## Results for crystals of space group P4/mmm: density of states near the Fermi level and net spin moment per atom

Here the calculated density of states near the Fermi level and net spin moment per atom are shown for 10 crystals of space group P4/mmm. The values come from LDA calculations carried out in the unnamed code. The mean atomic mass in the table is not a result of the calculations. It follows directly from the chemical formula.

| crystal | DOS within 0.2 eV of the Fermi level (states/eV per atom) | mean atomic mass (u) | net moment per atom (μB) |
|---|---|---|---|
| Fe5Co4Ni | 1.05 | 57.4 | 2.05 |
| Fe5Co4Pd | 0.84 | 62.1 | 2.04 |
| Mn6ZnGeC2 | 0.81 | 49.2 | 0.72 |
| VFe3N | 1.01 | 46.5 | 0.54 |
| Mn2CrGaN | 0.95 | 49.1 | 0.41 |
| CoCuAg2 | 0.90 | 84.6 | 0.40 |
| Sr2RuPbO6 | 0.42 | 58.0 | 0.21 |
| Sr2HfRuO6 | 0.43 | 55.1 | 0.00 |
| Sr2ZrRuO6 | 0.43 | 46.4 | 0.00 |
| TiCrC2 | 0.62 | 31.0 | 0.00 |

If only the 3 crystals that contain iron are considered, the mean net spin moment per atom is 1.54 μB. The remaining crystals give a mean of 0.25 μB. The density of states near the Fermi level mostly follows the net spin moment per atom, so that a larger net spin moment per atom tends to come with a higher density of states near the Fermi level. This does not hold for Fe5Co4Pd and VFe3N. Although Fe5Co4Pd has the larger net spin moment per atom of the two (2.04 μB against 0.54 μB), its density of states near the Fermi level is lower, at 0.84 states/eV per atom against 1.01 states/eV per atom.